The numbers in this table are calculated, not measured: formation energies for 13 crystals of space group R3m, from PBE runs in GPAW 26.7.0. The mean atomic mass is not a calculated result. It follows directly from the formula.

```
crystal     mean atomic mass (u)  formation energy (eV/atom)
ScGaO3                        33                      −2.452
ZrAlSiC                       40                      −0.272
SrNb3C6                       44                       0.084
BSbP2                         49                       0.213
VSn3TeS7                      63                      −0.406
CuSbSe2                       86                      −0.020
Li4GaAu2Pb                    87                      −0.465
Ta3NbCo8                      92                      −0.209
AlGaBiAs                      95                      −0.109
BaPbSeS                      114                      −1.299
SnPbSbP                      120                       0.190
CaZrAu2Sn2                   127                      −0.643
Ni3PtPb4                     150                       0.116
```

There is no obvious pattern linking mean atomic mass to formation energy among these crystals. The formation energy runs from −2.452 eV/atom for ScGaO3 up to 0.213 eV/atom for BSbP2.